We report here the minimum optical phonon frequency, minimum direct gap and maximum zone-centre phonon frequency without LO shift of 9 crystals of three elements, each calculated with LDA in VASP.

```
crystal     structure  min. optical phonon at Γ (cm⁻¹)  minimum direct gap (eV)  max. phonon at Γ, no LO shift (cm⁻¹)
Ag3AuS2           R32                               41                     1.45                                348.69
MgZnO2            R3m                               76                     1.51                                632.42
Al5GaN6        P4/mmm                              160                     3.36                                831.35
Y2SO2           P-3m1                              145                     3.21                                471.40
ZrSnO4           Cmmm                              113                     2.22                                763.43
ZrHfO4          I-4m2                              126                     4.25                                656.85
ZrPtSi   half-Heusler                              218                     1.86                                269.13
KCuTe          P4/nmm                              -47                     0.63                                158.19
AlGeTe3         P-31m                               52                     0.90                                290.64
```

Of all entries, ZrHfO4 has the largest minimum direct gap (4.25 eV) and KCuTe the smallest (0.63 eV). A higher minimum optical phonon frequency is, for most entries, accompanied by a larger minimum direct gap.

One departure from this trend involves ZrPtSi and ZrHfO4: although the minimum optical phonon frequency of ZrPtSi is higher (218 cm⁻¹ versus 126 cm⁻¹), its minimum direct gap, 1.86 eV, is smaller than that of ZrHfO4, 4.25 eV. Averaged over the 4 crystals that contain oxygen, the minimum direct gap is 2.80 eV. The remaining ones average 1.64 eV.

Imaginary frequencies appear in the table as negative values. Their presence shows that the structure is dynamically unstable in the form considered.